For 11 crystals of space group P-6m2, the volume per atom and Young's modulus were calculated with PBEsol. The calculations were run in SIESTA, and the results are collected in the table below.

```
crystal,volume per atom (Å³),Young's modulus (GPa)
RbBa2PCl2,34.34,32
Sr3Te2Se,34.00,56
Mg2TeSe,23.52,64
Al2SbAs,20.77,80
MgZnNF,11.92,104
Ga2CO,11.78,177
AlGaIn2O6,11.38,209
HfNbN2,10.92,446
HfMoN2,10.79,482
Sc2AlGaO6,10.70,239
TiMoN2,9.71,551
```

The volume per atom ranges from 9.71 Å³ for TiMoN2 to 34.34 Å³ for RbBa2PCl2. Where the volume per atom is larger, the Young's modulus is mostly lower.

The tendency does not hold for HfNbN2 and Sc2AlGaO6. Of the two, HfNbN2 has the larger volume per atom, at 10.92 Å³ compared with 10.70 Å³. Its Young's modulus, however, is higher: 446 GPa compared with 239 GPa. HfMoN2 and Sc2AlGaO6 have nearly the same volume per atom, at 10.79 Å³ and 10.70 Å³. Their Young's moduli, however, differ clearly: 482 GPa and 239 GPa. A mean volume per atom of 10.84 Å³ is found for the 4 crystals that contain nitrogen. The rest of the table gives a mean of 20.93 Å³.